### Calculated Young's modulus, elastic constant C33, elastic constant C13 and bulk modulus of crystals that contain aluminium

For 16 crystals that contain aluminium, Young's modulus, elastic constant C33, elastic constant C13 and bulk modulus were calculated with SevenNet-l3i5, using SevenNet.

| crystal | structure | Young's modulus (GPa) | C33 (GPa) | C13 (GPa) | bulk modulus (GPa) |
|---|---|---|---|---|---|
| Nb3Al3N8 | P-6 | 92.20 | 241 | 102.9 | 134 |
| Y2ScAlN4 | I4/mmm | 275.44 | 341 | 124.0 | 182 |
| InAlN2 | P3m1 | 179.58 | 284 | 82.9 | 148 |
| MnAlNi | P6_3/mmc | 159.26 | 182 | 62.5 | 141 |
| ScHf3Al12 | P4mm | 86.39 | 141 | 71.6 | 99 |
| Ti3V3Al2C4 | P3m1 | 205.05 | 240 | 98.6 | 158 |
| ZrAlN2 | P-3m1 | 179.13 | 635 | 84.0 | 218 |
| Al3GaAg4O8 | R-3m | 137.41 | 417 | 74.8 | 152 |
| AlGa2P3 | P3m1 | 102.73 | 150 | 42.0 | 78 |
| Sc2AlN3 | P-3m1 | 267.45 | 437 | 92.9 | 204 |
| AlGaIn2S6 | P-6m2 | 67.66 | 112 | 49.9 | 75 |
| Al2BSb2As | P3m1 | 43.93 | 119 | 50.2 | 57 |
| Th2Al | I4/mcm | 59.56 | 82 | 55.8 | 72 |
| Al4CoIr2 | R-3m | 122.14 | 261 | 134.0 | 176 |
| ScAl2GaN4 | P-42m | 191.64 | 219 | 128.7 | 158 |
| La2AlFeO6 | P4/mmm | 209.31 | 234 | 50.5 | 102 |

Elastic constant C13 ranges from 42.0 GPa for AlGa2P3 to 134.0 GPa for Al4CoIr2. Crystals with a higher bulk modulus mostly have a higher elastic constant C13 as well. Compare ZrAlN2 and ScAl2GaN4: the bulk modulus is higher for ZrAlN2 (218 GPa, against 158 GPa), but the elastic constant C13 is lower (84.0 GPa, against 128.7 GPa). The tendency also fails for Al3GaAg4O8 and Nb3Al3N8. With 152 GPa against 134 GPa, Al3GaAg4O8 has the higher bulk modulus, while its elastic constant C13 is lower: 74.8 GPa against 102.9 GPa. Mean elastic constant C13: 102.6 GPa for the 6 crystals that contain nitrogen, 69.0 GPa for the rest.